## Effective hole mass and minimum direct gap for a set of crystals that contain selenium

With PBE in FLEUR MaX-R8.1, the effective hole mass and minimum direct gap were calculated for 13 crystals that contain selenium. The table collects the results. Before these calculations, the crystal structures had been relaxed with PBE+D3(BJ). Unlike the other columns, the mean atomic mass was not calculated but taken from the formula.

| crystal | structure | mean atomic mass (u) | hole mass (mₑ) | minimum direct gap (eV) |
|---|---|---|---|---|
| Al2SeS | P-6m2 | 41 | 0.515 | 2.33 |
| SnSeS | C2/m | 77 | 0.749 | 1.01 |
| Ga4TeSe3 | P3m1 | 80 | 0.149 | 0.45 |
| ZrHf3Se2S6 | Pm | 81 | 0.398 | 0.65 |
| In2SeS | P-3m1 | 85 | 0.187 | 0.56 |
| GaIn2Se3 | C2/m | 89 | 0.247 | 1.04 |
| ScSbTeSe2 | R3m | 90 | 0.550 | 0.61 |
| WSeS | P6_3mc | 98 | 0.710 | 1.73 |
| MoTeSe | P-6m2 | 101 | 0.783 | 0.68 |
| MoTeSe | P6_3mc | 101 | 1.084 | 1.30 |
| BiAsTeSe2 | R3m | 114 | 0.161 | 0.42 |
| WSe2 | P6_3/mmc | 114 | 0.835 | 1.57 |
| BiSbTeSe2 | R3m | 123 | 0.125 | 0.35 |

Sorting by effective hole mass brings out a trend: the minimum direct gap is mostly larger where the effective hole mass is larger, even if not in every case. Against this tendency, MoTeSe (P-6m2) has a larger effective hole mass than Al2SeS (0.783 mₑ against 0.515 mₑ) but a smaller minimum direct gap (0.68 eV against 2.33 eV).